The following formation energy, volume per atom and density of 9 crystals that contain tungsten were calculated with CP2K at the optB88-vdW level.

| crystal | structure | formation energy (eV/atom) | volume per atom (Å³) | density (g/cm³) |
|---|---|---|---|---|
| WSnTe4 | P3m1 | 0.1564 | 31.22 | 7.21 |
| WSnTeSe3 | C2/m | -0.2199 | 29.25 | 6.31 |
| W3Te5S | Cm | -0.1923 | 26.03 | 8.66 |
| WSn2Se6 | C2/m | -0.2609 | 25.97 | 6.36 |
| Zr2WSnSe8 | P3m1 | -0.8147 | 25.15 | 6.15 |
| WSnSe4 | P3m1 | -0.1897 | 24.73 | 6.92 |
| WSnS4 | P3m1 | -0.5241 | 21.09 | 5.65 |
| AlWS4 | Cmmm | -0.8113 | 19.30 | 4.86 |
| WMo3 | P4/mmm | -0.0009 | 16.00 | 12.24 |

WSnTe4 has the highest formation energy in the table (0.1564 eV/atom), and Zr2WSnSe8 has the lowest formation energy (-0.8147 eV/atom). Where the formation energy is higher, the density is mostly higher too. Compare WSnTe4 with W3Te5S: the formation energy is 0.1564 eV/atom against -0.1923 eV/atom, while the density is 7.21 g/cm³ against 8.66 g/cm³, so the density of WSnTe4 is lower despite its higher formation energy. Averaged over the 3 crystals that contain tellurium, the formation energy is -0.0853 eV/atom, compared with -0.4336 eV/atom for the rest.